Calculations with r2SCAN in VASP provided the minimum direct gap, density and mean nearest-neighbour distance for the 17 crystals that contain zirconium in the following table.

| crystal | structure | minimum direct gap (eV) | density (g/cm³) | mean nearest-neighbour distance (Å) |
|---|---|---|---|---|
| MgZrO3 | cubic perovskite | 1.77 | 3.99 | 2.21 |
| ZrSn3S8 | R-3m | 1.09 | 4.09 | 2.58 |
| ZrSi2C3 | I-4m2 | 0.55 | 4.14 | 1.96 |
| ZrTi2GeO8 | Cmmm | 2.32 | 4.98 | 1.94 |
| ZrTi2O6 | Immm | 1.93 | 5.30 | 2.08 |
| ZrTiSe4 | P-4m2 | 0.33 | 5.51 | 2.62 |
| Zr3SiO8 | P4/mmm | 1.22 | 5.77 | 2.14 |
| Ba3ZrTi2O9 | Cmmm | 2.60 | 6.10 | 2.16 |
| Zr2HfSiO8 | Immm | 3.06 | 6.27 | 1.91 |
| Ba4Zr5PbO15 | P4/mmm | 3.85 | 6.52 | 2.27 |
| ZrHf2SiO8 | P2 | 4.23 | 6.69 | 1.91 |
| Lu2ZrS2N2 | P-6m2 | 1.60 | 7.05 | 2.41 |
| ZrHfO4 | Pmmm | 4.12 | 7.31 | 2.09 |
| ZrHfSn2O8 | P422 | 3.68 | 7.86 | 2.03 |
| ZrHf2SiO8 | P-42m | 4.42 | 8.04 | 1.89 |
| ZrHf2SnO8 | P1 | 4.22 | 8.24 | 2.04 |
| ZrHfPb2O6 | P4/mmm | 2.88 | 9.19 | 2.23 |

For minimum direct gap, the extremes are ZrHf2SiO8 (P-42m) with 4.42 eV and ZrTiSe4 with 0.33 eV. On the whole, the density follows the minimum direct gap, with a larger minimum direct gap usually accompanied by a higher density. One case against the tendency: ZrHf2SiO8 (P2), with a larger minimum direct gap than ZrHfPb2O6 (4.23 eV against 2.88 eV), has a density of 6.69 g/cm³, which is lower than the 9.19 g/cm³ of ZrHfPb2O6. An exception of the same kind is MgZrO3 compared with ZrTiSe4. Here MgZrO3 has the larger minimum direct gap (1.77 eV against 0.33 eV for ZrTiSe4), and its density is nevertheless lower (3.99 g/cm³ against 5.51 g/cm³). The 13 crystals that contain oxygen have a mean minimum direct gap of 3.10 eV, while the others average 0.89 eV.